Minimum direct gaps for crystals that contain zinc

The data set covers 12 crystals that contain zinc. Their minimum direct gaps are computed values, from revPBE calculations run in GPAW 26.7.0. Structures were taken as relaxed with PBE prior to the calculations reported here. The mean atomic mass is not a calculated result. It follows directly from the chemical formula.

```
crystal             minimum direct gap (eV)  mean atomic mass (u)
ZnCdTe2 (R3m)                         0.748                   108
Mg3Zn2CdTe6 (P3m1)                    1.175                    90
Y2ZnSe4 (spinel)                      0.326                    80
ZnCdHgS3 (P3m1)                       0.612                    79
ZnGa4HgS8 (C2)                        1.725                    57
CaZn6CdS8 (P-42m)                     1.981                    50
MgZn6CdS8 (P-42m)                     2.066                    49
ZnTeO4 (Pnma)                         1.206                    43
Zn2GeSnO6 (R3)                        1.217                    42
MgZn2O3 (P6_3mc)                      1.378                    34
Zn2SO4 (P2/c)                         3.110                    32
Mg3ZnO4 (I4/mmm)                      3.488                    25
```

On the whole, minimum direct gap and mean atomic mass move in opposite directions: where the minimum direct gap is larger, the mean atomic mass tends to be lower. The trend does not hold for ZnGa4HgS8 and ZnTeO4. Although ZnGa4HgS8 has the larger minimum direct gap of the two (1.725 eV versus 1.206 eV), its mean atomic mass of 57 u is higher than that of ZnTeO4 (43 u). CaZn6CdS8 is a further exception: its minimum direct gap of 1.981 eV is larger than the 1.217 eV of Zn2GeSnO6, yet its mean atomic mass of 50 u is higher than that of Zn2GeSnO6 (42 u).